The following table contains density, formation energy and volume per atom for 13 crystals that contain nitrogen. The values were calculated with VASP 6.6.1 at the PBE level.

```
crystal       structure  density (g/cm³)  formation energy (eV/atom)  volume per atom (Å³)
Hf3TiN4           Pm-3m             11.8                       -1.74                11.234
Hf3TaN4            R-3m             14.0                       -1.54                11.418
ScAlN2            P-3m1              4.1                       -1.49                10.001
Zr5SiN8           F-43m              5.5                       -1.34                12.841
YAl4GaN6             Cm              4.1                       -1.17                11.946
Zr3Mo3CN5          P3m1              7.9                       -0.85                11.211
Y3AlIn2N6          P4mm              6.3                       -0.85                13.402
TaV2MoCN3          P3m1              9.2                       -0.70                 9.767
Al3GaIn2P3N3         Cm              4.2                       -0.47                16.840
AlGaSbN              Pc              5.2                       -0.27                18.651
Ga2In2AsN3           Pm              6.1                       -0.06                16.500
ZnCd3N            Pm-3m              6.9                        0.52                19.924
B3Sb2N             P3m1              5.5                        0.77                14.636
```

The volume per atom is mostly larger where the formation energy is higher. Against this trend, the volume per atom of TaV2MoCN3 (9.767 Å³) is smaller than that of Hf3TaN4 (11.418 Å³), even though the formation energy of TaV2MoCN3 (-0.70 eV/atom) is higher than that of Hf3TaN4 (-1.54 eV/atom). Among the crystals listed, ZnCd3N has the largest volume per atom, at 19.924 Å³, and TaV2MoCN3 the smallest, at 9.767 Å³.